Point defects in crystals that contain selenium: calculated substitution energy and maximum gap near the Fermi level

Calculated values of substitution energy and maximum gap near the Fermi level are reported here for 10 point defects in crystals that contain selenium. They were obtained with CP2K at the rev-vdW-DF2 level.

```
crystal     crystal structure                                                                defect  substitution energy (eV)  max. gap near the Fermi level (eV)
WSeS                    P-3m1  As-doped, +1.5% biaxial strain in the (0001) plane, cell of 24 atoms                      2.19                                 0.5
MoSeS                  P6_3mc   I-doped, +1.5% biaxial strain in the (0001) plane, cell of 24 atoms                      2.11                                 0.5
Sn3Se4S2                   Cm                                             I-doped, cell of 27 atoms                     -0.10                                 0.4
WMoTe2Se2               P-6m2                                             S-doped, cell of 24 atoms                     -1.55                                 0.8
WMoTe3Se                 P3m1                                            Nb-doped, cell of 24 atoms                     -1.20                                 0.3
Pb3TeSeS                 P3m1                                            Bi-doped, cell of 24 atoms                      1.74                                 0.2
Hf2Se3S                    Pm                                            Te-doped, cell of 24 atoms                      0.89                                 0.4
SnSe2                       –                                     Ga-doped, sheet, cell of 36 atoms                      0.63                                 0.6
Ge3SnTe3Se                 Pm                                            In-doped, cell of 32 atoms                      0.11                                 0.3
Pb3SeS2                I4/mmm                                            Cl-doped, cell of 30 atoms                     -0.30                                 0.5
```

The maximum gap near the Fermi level ranges from 0.2 eV for Bi-doped Pb3TeSeS to 0.8 eV for S-doped WMoTe2Se2. The data do not reveal any clear connection between the maximum gap near the Fermi level and the substitution energy.